### Worked example: net spin moments per atom of crystals of space group R32 that contain oxygen

Here we look at 8 crystals of space group R32 that contain oxygen. Their net spin moments per atom were calculated with PBE, using VASP, and are collected in the table. A relaxation with PBEsol preceded these calculations and provided the crystal structures. Unlike the other columns, the mean atomic mass comes straight from the formula and not from the calculations.

```
crystal	net moment per atom (μB)	mean atomic mass (u)
VRuO3	0.19	40
CaCeFe2O6	0.54	39
AlFeO3	0.94	26
VMnO3	1.20	31
InFeO3	1.00	44
ScFeO3	1.00	30
GaFeO3	0.99	35
VFeO3	0.96	31
```

For this set, the net spin moment per atom and the mean atomic mass appear to be unrelated. The net spin moment per atom ranges from 0.19 μB for VRuO3 up to 1.20 μB for VMnO3.